Volume per atom and density of crystals that contain arsenic

Using UPET at the PET-OMAD-S level, the volume per atom and density were computed for 8 crystals that contain arsenic, and the table below reports them. The mean atomic mass is not a calculated result. It follows directly from the chemical formula. Some of these crystals exist only on paper, and calculations like these cannot show whether all of them can be made.

| crystal | volume per atom (Å³) | mean atomic mass (u) | density (g/cm³) |
|---|---|---|---|
| Ga2In2SbAs3 (Cm) | 26.8 | 89.5 | 5.550 |
| TaNbMo2As8 (Cm) | 17.1 | 88.8 | 8.600 |
| AlIn3As4 (Amm2) | 26.8 | 83.9 | 5.191 |
| In5As2P3 (I-4m2) | 26.5 | 81.7 | 5.118 |
| Al2Ga5Sb3As4 (R3m) | 25.3 | 76.3 | 5.012 |
| AlGa2InAs3N (Cm) | 20.6 | 65.0 | 5.236 |
| Al4BSb2As3 (Cm) | 23.4 | 58.7 | 4.167 |
| CaAs2O6 (P-31m) | 11.7 | 31.8 | 4.491 |

The highest density in this set belongs to TaNbMo2As8 (8.600 g/cm³), and the lowest density belongs to Al4BSb2As3 (4.167 g/cm³). In general, a higher density goes along with a higher mean atomic mass in these crystals, with some exceptions. The tendency does not hold for AlGa2InAs3N and In5As2P3. Here the crystal with the higher density is AlGa2InAs3N (5.236 g/cm³ against 5.118 g/cm³), but the mean atomic mass of AlGa2InAs3N (65.0 u) is lower than that of In5As2P3 (81.7 u). The mean atomic mass in u, divided by the volume per atom in Å³ and multiplied by 1.6605, gives the density in g/cm³.